**Table of density and volume per atom for crystals of space group Im-3m**

Here are the density and volume per atom of 14 crystals of space group Im-3m, as obtained from PBE calculations with the unnamed code. The mean atomic mass column needs no calculation, since it is fixed by the formula.

<table>
<tr><th>crystal</th><th>mean atomic mass (u)</th><th>density (g/cm³)</th><th>volume per atom (Å³)</th></tr>
<tr><td>Bi4O</td><td>170.38</td><td>10.19</td><td>27.8</td></tr>
<tr><td>Ir3O</td><td>148.16</td><td>16.24</td><td>15.2</td></tr>
<tr><td>PtSb4</td><td>136.42</td><td>8.02</td><td>28.3</td></tr>
<tr><td>NaRu3W4</td><td>132.69</td><td>14.33</td><td>15.4</td></tr>
<tr><td>CdTe3</td><td>123.80</td><td>6.69</td><td>30.7</td></tr>
<tr><td>Cd</td><td>112.41</td><td>6.42</td><td>29.1</td></tr>
<tr><td>In3As</td><td>104.85</td><td>6.52</td><td>26.7</td></tr>
<tr><td>Cs3N</td><td>103.18</td><td>3.86</td><td>44.4</td></tr>
<tr><td>Mo3Si</td><td>78.98</td><td>7.67</td><td>17.1</td></tr>
<tr><td>TaAl4</td><td>57.78</td><td>4.23</td><td>22.7</td></tr>
<tr><td>Al4FeCo3</td><td>42.57</td><td>6.08</td><td>11.6</td></tr>
<tr><td>GaS3</td><td>41.48</td><td>3.93</td><td>17.5</td></tr>
<tr><td>Ti3Al4Ni</td><td>38.78</td><td>4.22</td><td>15.3</td></tr>
<tr><td>PdC3</td><td>35.61</td><td>6.69</td><td>8.8</td></tr>
</table>

Of all entries, Ir3O has the highest density (16.24 g/cm³), while the density of Cs3N is lowest (3.86 g/cm³). There is a tendency for the density to be higher where the mean atomic mass is higher. Cs3N and PdC3 go against this: the mean atomic mass of Cs3N is higher (103.18 u against 35.61 u), yet its density is lower (3.86 g/cm³ against 6.69 g/cm³). The volume per atom explains why Cs3N ends up less dense than PdC3 despite its heavier atoms: 44.4 Å³ versus 8.8 Å³. With density equal to mean atomic mass over volume per atom, the larger volume decides the comparison. The comparison of Cd with Mo3Si likewise goes against the trend. The mean atomic mass of Cd is higher (112.41 u vs. 78.98 u), yet the density of Cd is lower (6.42 g/cm³ vs. 7.67 g/cm³). The heavier atoms of Cd would raise its density, but its volume per atom is 29.1 Å³ against 17.1 Å³ for Mo3Si. Density is the ratio of the two quantities, and the volume difference outweighs the mass difference. Split the table into the 3 crystals that contain aluminium and the others: the mean density is 4.84 g/cm³ for the first group and 8.23 g/cm³ for the second.